The table lists the minimum direct gaps of 15 crystals that contain silicon, calculated with WC in FLEUR MaX-R8.1. The geometries used here had been relaxed with PBE. Unlike the other columns, the mean atomic mass follows directly from the formula.

| crystal | structure | minimum direct gap (eV) | mean atomic mass (u) |
|---|---|---|---|
| SrCaSi | Pnma | 0.4 | 52 |
| Si2Sn | C2/m | 0.5 | 58 |
| OsSi | P2_13 | 0.5 | 109 |
| Si11Ge | P-4m2 | 0.6 | 32 |
| MgSiSb2 | Pna2_1 | 0.8 | 74 |
| InAgSi2O6 | I-42m | 1.1 | 37 |
| CaGaSiH | P3m1 | 1.2 | 35 |
| SnSiO4 | I4_1/amd | 1.9 | 35 |
| Si2GeSnO8 | Pm | 2.0 | 31 |
| ZrSiO4 | P-4m2 | 2.4 | 31 |
| Mg4SiSnO8 | F-43m | 3.0 | 27 |
| Si3N4 | I-43d | 4.1 | 20 |
| SiO2 | rutile | 5.0 | 20 |
| HfSiO4 | I4_1/amd | 5.6 | 45 |
| SiO2 | P3_221 | 6.0 | 20 |

A larger minimum direct gap mostly goes with a lower mean atomic mass. Compared with Si2GeSnO8, HfSiO4 has the larger minimum direct gap (5.6 eV against 2.0 eV) and still the higher mean atomic mass (45 u against 31 u).

The minimum direct gap ranges from 0.4 eV for SrCaSi to 6.0 eV for SiO2 (P3_221). Averaged over the 8 crystals that contain oxygen, the minimum direct gap is 3.4 eV, against 1.2 eV for the rest.